This table contains 9 crystals of space group P6_3mc that contain tellurium with their volume per atom and density, calculated with MACE-MPA-0+D3(BJ) in MACE. The mean atomic mass is not a calculated result. It follows from the chemical formula.

| crystal | mean atomic mass (u) | volume per atom (Å³) | density (g/cm³) |
|---|---|---|---|
| WTeS | 114 | 21.160 | 8.99 |
| WTeSe | 130 | 22.418 | 9.64 |
| ZnTe | 96 | 28.663 | 5.59 |
| GaTe | 99 | 29.122 | 5.63 |
| ZnCdTe2 | 108 | 31.785 | 5.66 |
| HgZnTe2 | 130 | 31.789 | 6.81 |
| MgZnCdTe3 | 97 | 32.385 | 5.00 |
| In2TeSe | 109 | 32.713 | 5.54 |
| MgTe | 76 | 32.907 | 3.83 |

The largest volume per atom in the table is that of MgTe (32.907 Å³), the smallest that of WTeS (21.160 Å³). Volume per atom and density tend to move in opposite directions across the table. HgZnTe2 departs from the tendency relative to ZnTe: volume per atom 31.789 Å³ against 28.663 Å³, density 6.81 g/cm³ against 5.59 g/cm³. Its density is thus higher although its volume per atom is larger. Density is higher for HgZnTe2 than for ZnTe. The volume per atom of HgZnTe2 is larger, so this is due to its heavier atoms: 130 u against 96 u.